The following table gives calculated values of change in volume per atom and distance to the site's neighbours for 7 point defects in crystals that contain cadmium. All calculations used r2SCAN and were run in the unnamed code.

| crystal | crystal structure | defect | change in volume (%) | mean distance to neighbours (Å) |
|---|---|---|---|---|
| MgZnCdTe3 | P3m1 | In-doped, cell of 24 atoms | 3.20 | 2.959 |
| Zn2CdTe3 | P6_3mc | In-doped, cell of 36 atoms | 2.24 | 2.927 |
| CdHgTeS | P-4m2 | As-doped, cell of 32 atoms | 0.28 | 2.582 |
| CdCu2GeTe4 | I-42m | 5% Bi | 0.21 | 2.691 |
| CdSe | wurtzite | Hg-doped, cell of 36 atoms | 0.15 | 2.678 |
| CdHg3Te4 | Pmm2 | 16.7% Ga | −0.53 | 2.721 |
| Zn4Cd2Te3S3 | Cm | P-doped, cell of 36 atoms | −2.21 | 2.340 |

The change in volume per atom ranges from −2.21 % for P-doped Zn4Cd2Te3S3 to 3.20 % for In-doped MgZnCdTe3. In general, the larger the distance to the site's neighbours, the larger the change in volume per atom, although the trend is not strict. The trend does not hold for every pair. CdHg3Te4 with 16.7% Ga has the larger distance to the site's neighbours (2.721 Å against 2.582 Å), yet its change in volume per atom is smaller than that of As-doped CdHgTeS (−0.53 % against 0.28 %).